## Films with (110) faces compared by minimum direct gap, ionisation energy and electron affinity

The values of minimum direct gap, ionisation energy and electron affinity in this table are calculated, not measured. They come from MS2 runs in GPAW for 20 films with (110) faces. Before these calculations, each structure had been relaxed with PBEsol.

| crystal | crystal structure | film | minimum direct gap (eV) | ionisation energy (eV) | electron affinity (eV) |
|---|---|---|---|---|---|
| Ga5In2N7(110) | – | 11 Å, In at the surface | 0.35 | 4.77 | 4.42 |
| InN(110) | – | 11 Å, In at the surface | 0.51 | 5.30 | 4.82 |
| GeSn(110) | zinc blende | 10.8 Å, H-capped | 0.84 | 4.61 | 3.85 |
| InAs(110) | – | 9 Å, As at the surface | 1.06 | 5.05 | 3.99 |
| Ga2SbAs(110) | – | 8 Å, Sb at the surface | 1.08 | 4.56 | 4.01 |
| GaAs(110) | zinc blende | 22.0 Å | 1.12 | 5.09 | 4.10 |
| PbS(110) | rock salt | 12.5 Å | 1.14 | 4.60 | 3.46 |
| Ga2AsP(110) | – | 8 Å, P at the surface | 1.73 | 5.43 | 4.14 |
| GaN(110) | zinc blende | 11.1 Å | 1.79 | 5.90 | 4.15 |
| Ga5B2N7(110) | – | 11 Å, B at the surface | 1.81 | 6.36 | 4.83 |
| ZnSe(110) | zinc blende | 17.9 Å | 1.99 | 5.82 | 3.83 |
| Al2Ga5N7(110) | – | 11 Å, Al at the surface | 2.04 | 5.55 | 3.70 |
| GaCuSe2(110) | I-42d | 4.0 Å | 2.13 | 5.62 | 3.55 |
| GeS2(110) | I-42d | 9.8 Å | 2.36 | 6.88 | 4.52 |
| GaP(110) | zinc blende | 3.8 Å | 2.43 | 5.83 | 3.73 |
| KNaLi2Te2(110) | Pmma | 9.3 Å | 2.53 | 4.41 | 1.88 |
| LiAgCl2(110) | P4/mmm | 8.0 Å | 3.47 | 4.91 | 3.22 |
| CsCl(110) | rock salt | 14.6 Å | 4.87 | 5.69 | 0.82 |
| CsLi2Cl3(110) | Cmcm | 21.9 Å | 6.11 | 7.19 | 1.08 |
| Cs2SiF6(110) | Fm-3m | 12.5 Å | 7.06 | 8.02 | 0.95 |

In this table, the electron affinity tends to be smaller where the minimum direct gap is larger. Compare Ga5B2N7(110) with GeSn(110). The minimum direct gap of Ga5B2N7(110) is larger, at 1.81 eV versus 0.84 eV. Its electron affinity, at 4.83 eV versus 3.85 eV, is larger all the same. GeS2(110) and PbS(110) form a further exception. GeS2(110) has the larger minimum direct gap, 2.36 eV against 1.14 eV, yet its electron affinity is larger, 4.52 eV against 3.46 eV. The mean minimum direct gap is 6.01 eV for the 3 crystals that contain caesium. It is 1.67 eV for the remaining ones.